Calculated outward shift of the neighbours and defect formation energy for point defects in crystals that contain zinc

This table holds outward shift of the neighbours and defect formation energy for 11 point defects in crystals that contain zinc, each obtained from PBEsol calculations run in the unnamed code.

\begin{tabular}{lrrrr}
\hline
crystal & crystal structure & defect & mean outward shift of neighbours (Å) & defect formation energy (eV) \\
\hline
ZnCdTe2 & P-4m2 & Zn-on-Te antisite, cell of 32 atoms & -0.183 & 3.02 \\
ZnHg3Te2Se2 & Cm & Te-on-Zn antisite, cell of 32 atoms & 0.234 & 2.02 \\
Ca3Zn2Cu2P4 & P-3m1 & Zn-on-Ca antisite (next to 6 Cu and 6 P), cell of 33 atoms & -0.051 & 3.34 \\
Zn6Se5S & P3m1 & Se vacancy (site 5 of 5), cell of 35 atoms & -0.318 & 3.50 \\
ZnAlIr4B4 & C2/m & Ir vacancy (site 1 of 2), cell of 29 atoms & -0.226 & 2.95 \\
MgZn6Te2Se5 & R3m & Te vacancy (next to 4 Zn), cell of 41 atoms & -0.416 & 2.66 \\
MgZn7O8 & P3m1 & Zn vacancy (site 5 of 7), cell of 47 atoms & 0.236 & 5.49 \\
ZnCuAgPt & Pmm2 & Ag-on-Zn antisite, cell of 32 atoms & 0.028 & 0.46 \\
Zn2Ni2SbAs & P4mm & Sb-on-As antisite, cell of 24 atoms & 0.090 & -0.06 \\
Mg2Zn2SiGeS8 & C2/m & S vacancy (next to 1 Mg, 1 Si and 2 Zn), cell of 27 atoms & 0.660 & 1.24 \\
Mg5ZnO6 & Cm & Mg vacancy (site 5 of 5), cell of 35 atoms & 0.183 & 8.15 \\
\hline
\end{tabular}

In this set, defect formation energy shows no clear dependence on outward shift of the neighbours. These are neutral defects, and their energies use the pure elements as the source and sink of atoms.